**Band gap, effective electron mass and effective hole mass across crystals of three elements, computed values**

For 7 crystals of three elements we computed the band gap, effective electron mass and effective hole mass with PBE in SIESTA 5.4.2, and the results are collected in the table. Before these calculations, the structures had already been relaxed with r2SCAN. The mean atomic mass in the table is not a result of the calculations but follows directly from the formula.

| crystal | band gap (eV) | mean atomic mass (u) | electron mass (mₑ) | hole mass (mₑ) |
|---|---|---|---|---|
| NaAg7O4 (R-3m) | 0.6 | 70.2 | 2.47 | 0.619 |
| ZrSiC2 (P6_3mc) | 0.8 | 35.8 | 0.47 | 0.721 |
| TaNbSe5 (Pmm2) | 0.6 | 95.5 | 1.07 | 0.899 |
| Zr3Ge3N8 (C2) | 1.6 | 43.1 | 0.68 | 0.985 |
| SrMoSe4 (I4_1/a) | 0.4 | 83.2 | 0.75 | 1.065 |
| ScAlO3 (R3c) | 4.7 | 24.0 | 3.26 | 1.148 |
| TiGe3O8 (C2/m) | 1.6 | 32.8 | 1.27 | 1.438 |

Crystals with a larger band gap tend to have a lower mean atomic mass, though this is not a strict rule. An example that breaks the trend is TaNbSe5, which has a larger band gap than SrMoSe4 (0.6 eV and 0.4 eV) but a mean atomic mass that is higher (95.5 u and 83.2 u).

ScAlO3 has the largest band gap in the table, at 4.7 eV, and SrMoSe4 has the smallest band gap, at 0.4 eV. Of the crystals in the table, 3 contain oxygen. Their mean band gap is 2.3 eV, while the others have a mean of 0.9 eV.

As a rule, PBE underestimates band gaps compared with measurement.